For 16 crystals that contain silicon, the band gaps were calculated with GLLB-SC using GPAW, and the results are collected in the following table. Structural relaxation had been carried out with r2SCAN before the properties were calculated. The mean atomic mass listed in the table is obtained from the formula, not from the calculations.

```
crystal,structure,band gap (eV),mean atomic mass (u)
Si3N4,P6_3/m,7.3,20.0
TiSiO4,Cmmm,3.0,23.3
Si3GeO8,P-4,9.0,23.7
Si9C,I-4,1.4,26.5
CuSi2N3,Cmc2_1,4.5,27.0
Si5Ge7N16,P1,5.2,31.2
Si9Ge,I-4,1.0,32.5
Zr3Si3N8,R3,4.5,33.6
Si11Sn,Pmm2,0.5,35.6
SiGe5N8,R-3m,3.9,35.9
HfSi3C4,Amm2,2.1,38.8
Si3Ge,C2,1.7,39.2
Si7Sn,Amm2,0.5,39.4
Si5Ge3,Cm,0.5,44.8
Si2PbN4,P2_1/m,2.1,45.6
Si3Sn,P-4m2,0.4,50.7
```

The two ends of the range in band gap are marked by Si3GeO8, with 9.0 eV, and by Si3Sn, with 0.4 eV. The band gap and the mean atomic mass broadly move in opposite directions. Where the band gap is larger, the mean atomic mass is usually lower. Comparing Si2PbN4 with Si11Sn shows a departure from the tendency: Si2PbN4 has the larger band gap (2.1 eV versus 0.5 eV) but the higher mean atomic mass (45.6 u versus 35.6 u). SiGe5N8 and Si9C also go against the tendency. Although the band gap of SiGe5N8 is larger (3.9 eV compared with 1.4 eV for Si9C), its mean atomic mass of 35.9 u is higher than the 26.5 u found for Si9C. For the 3 crystals that contain tin, the band gap averages 0.5 eV. The remaining entries average 3.6 eV.